### Calculated values: minimum direct gaps of crystals of four elements

In the following table, 15 crystals of four elements are compared by their minimum direct gaps, as calculated with PBE0 in VASP. Before these calculations, all structures had been relaxed using r2SCAN. No calculation is involved in the mean atomic mass, which is obtained from the formula of each crystal.

```json
[
  {"crystal": "AlGaBiAs", "structure": "I2_12_12_1", "minimum direct gap (eV)": 1.2, "mean atomic mass (u)": 95},
  {"crystal": "Cu2HgGeS4", "structure": "I-42m", "minimum direct gap (eV)": 1.8, "mean atomic mass (u)": 66},
  {"crystal": "Pb4Te2SeS", "structure": "P3m1", "minimum direct gap (eV)": 2.1, "mean atomic mass (u)": 149},
  {"crystal": "MgAg2SnS4", "structure": "Ama2", "minimum direct gap (eV)": 2.1, "mean atomic mass (u)": 61},
  {"crystal": "GaCuW2O8", "structure": "P2", "minimum direct gap (eV)": 2.3, "mean atomic mass (u)": 52},
  {"crystal": "CdCu2GeS4", "structure": "Pmn2_1", "minimum direct gap (eV)": 2.4, "mean atomic mass (u)": 55},
  {"crystal": "Cd5HgSeS5", "structure": "P31m", "minimum direct gap (eV)": 2.5, "mean atomic mass (u)": 83},
  {"crystal": "Cd5PbSe4S2", "structure": "Cm", "minimum direct gap (eV)": 2.9, "mean atomic mass (u)": 96},
  {"crystal": "YInCd2O5", "structure": "P6_3/mmc", "minimum direct gap (eV)": 3.1, "mean atomic mass (u)": 57},
  {"crystal": "Sr2HfPbO6", "structure": "Pmm2", "minimum direct gap (eV)": 3.4, "mean atomic mass (u)": 66},
  {"crystal": "Si2GePbO8", "structure": "P3m1", "minimum direct gap (eV)": 3.4, "mean atomic mass (u)": 39},
  {"crystal": "ZrHfTi2O8", "structure": "C222", "minimum direct gap (eV)": 4.4, "mean atomic mass (u)": 41},
  {"crystal": "Ba3HfTi2O9", "structure": "Pmm2", "minimum direct gap (eV)": 4.7, "mean atomic mass (u)": 55},
  {"crystal": "Y4Zr3HfO14", "structure": "R-3m", "minimum direct gap (eV)": 5.3, "mean atomic mass (u)": 47},
  {"crystal": "HfSi2GeO8", "structure": "P3m1", "minimum direct gap (eV)": 6.6, "mean atomic mass (u)": 36}
]
```

The largest minimum direct gap belongs to HfSi2GeO8 (6.6 eV), the smallest to AlGaBiAs (1.2 eV). A larger minimum direct gap tends to go with a lower mean atomic mass, although the relation is not strict. The tendency does not hold for Sr2HfPbO6 and GaCuW2O8: Sr2HfPbO6 has the larger minimum direct gap of the two, 3.4 eV against 2.3 eV, but its mean atomic mass, 66 u, is higher than that of GaCuW2O8, 52 u. The 5 crystals that contain hafnium have a mean minimum direct gap of 4.9 eV, compared with 2.4 eV for the rest.